The 18 crystals that contain hafnium in the table below are compared by their effective electron masses, which were computed with the unnamed plane-wave code at the r2SCAN level. Before these calculations, the structures of the crystals had been relaxed with a different method, PBE. The mean atomic mass is included for comparison, and it is obtained from the chemical formula rather than from the calculations.

```
crystal    structure  mean atomic mass (u)  electron mass (mₑ)
HfGeSn4N8         Pm                    60                0.18
HfGe5N8           Pm                    47                0.25
HfGe2SnO8         Cm                    48                0.35
HfZnO3            Cm                    58                0.40
HfSi5N8          I-4                    31                0.45
Hf3Si3N8        Imm2                    52                0.50
BaSrHf2O6       Pmm2                    68                0.50
Sr2ZrHfO6     P4/mmm                    54                0.53
ZrHfGe2O8       C222                    45                0.55
SrHfO3        I4/mcm                    63                0.64
HfSeO5          Pnma                    48                0.65
SrCaHf2O6       Pmm2                    58                0.66
Sr2ZrHfO6       I4/m                    54                0.68
HfSiC2          P3m1                    58                0.84
ZrHf3O8           P1                    63                1.60
MgHfO3            Cm                    50                1.65
Zr3HfO8           P1                    48                1.69
Hf11VO24        Pmm2                    67                3.53
```

There is no clear link between the mean atomic mass and the effective electron mass in the data collected here. The crystals BaSrHf2O6 and Hf11VO24 show that a similar mean atomic mass does not mean a similar effective electron mass, since their mean atomic mass values are 68 u and 67 u but their effective electron mass values are 0.50 mₑ and 3.53 mₑ.